Calculations with PBEsol, run in the unnamed plane-wave code, supplied the volume per atom and density of the 19 crystals that contain gallium collected in the table below. The mean atomic mass listed in the table is not a result of the calculations. It follows directly from the chemical formula.

```json
[
  {"crystal": "GaIn3Sb4", "structure": "P-43m", "volume per atom (Å³)": 33.1, "density (g/cm³)": 5.660, "mean atomic mass (u)": 112.65},
  {"crystal": "Ga3In5Pd4", "structure": "P-43m", "volume per atom (Å³)": 19.9, "density (g/cm³)": 8.405, "mean atomic mass (u)": 100.75},
  {"crystal": "GaAg3", "structure": "R-3m", "volume per atom (Å³)": 16.4, "density (g/cm³)": 9.960, "mean atomic mass (u)": 98.33},
  {"crystal": "Al3Ga4InSb8", "structure": "Pm", "volume per atom (Å³)": 29.5, "density (g/cm³)": 5.098, "mean atomic mass (u)": 90.55},
  {"crystal": "Ga3Sb2As", "structure": "Imm2", "volume per atom (Å³)": 26.5, "density (g/cm³)": 5.514, "mean atomic mass (u)": 87.94},
  {"crystal": "GaInSe2", "structure": "I4/mcm", "volume per atom (Å³)": 24.5, "density (g/cm³)": 5.795, "mean atomic mass (u)": 85.62},
  {"crystal": "GaInSbN", "structure": "Pmc2_1", "volume per atom (Å³)": 21.0, "density (g/cm³)": 6.334, "mean atomic mass (u)": 80.08},
  {"crystal": "Ga2InAs3", "structure": "P3m1", "volume per atom (Å³)": 24.5, "density (g/cm³)": 5.412, "mean atomic mass (u)": 79.84},
  {"crystal": "Ga2In2As3P", "structure": "Pm", "volume per atom (Å³)": 24.6, "density (g/cm³)": 5.278, "mean atomic mass (u)": 78.10},
  {"crystal": "AlGa5In2As8", "structure": "I-4m2", "volume per atom (Å³)": 24.0, "density (g/cm³)": 5.213, "mean atomic mass (u)": 75.29},
  {"crystal": "GaSe", "structure": "I4/mmm", "volume per atom (Å³)": 19.9, "density (g/cm³)": 6.200, "mean atomic mass (u)": 74.35},
  {"crystal": "Al2Ga4Sb3P3", "structure": "Pm", "volume per atom (Å³)": 24.3, "density (g/cm³)": 4.508, "mean atomic mass (u)": 65.92},
  {"crystal": "AlGa3AsP3", "structure": "Cm", "volume per atom (Å³)": 20.8, "density (g/cm³)": 4.032, "mean atomic mass (u)": 50.50},
  {"crystal": "Mn3GaN", "structure": "Pm-3m", "volume per atom (Å³)": 10.3, "density (g/cm³)": 8.003, "mean atomic mass (u)": 49.71},
  {"crystal": "LuScGa2O6", "structure": "Cm", "volume per atom (Å³)": 11.7, "density (g/cm³)": 6.445, "mean atomic mass (u)": 45.54},
  {"crystal": "ScGa2InO6", "structure": "Cm", "volume per atom (Å³)": 11.6, "density (g/cm³)": 5.655, "mean atomic mass (u)": 39.52},
  {"crystal": "Y2Sc4AlGaN8", "structure": "Cmmm", "volume per atom (Å³)": 11.5, "density (g/cm³)": 5.090, "mean atomic mass (u)": 35.40},
  {"crystal": "GaAlN2", "structure": "Cm", "volume per atom (Å³)": 10.9, "density (g/cm³)": 4.742, "mean atomic mass (u)": 31.18},
  {"crystal": "GaBO3", "structure": "R-3c", "volume per atom (Å³)": 8.6, "density (g/cm³)": 4.962, "mean atomic mass (u)": 25.71}
]
```

Of all the crystals listed, GaIn3Sb4 has the largest volume per atom, namely 33.1 Å³, and GaBO3 the smallest, namely 8.6 Å³. As a rule, crystals with a larger volume per atom here also have a higher mean atomic mass, though the pattern is not without exceptions. The trend does not always hold. Ga2In2As3P has a larger volume per atom than Ga3In5Pd4 (24.6 Å³ against 19.9 Å³), yet its mean atomic mass is lower: 78.10 u compared with 100.75 u. A mean volume per atom of 10.6 Å³ for the 3 crystals that contain oxygen stands against 21.4 Å³ for all the others.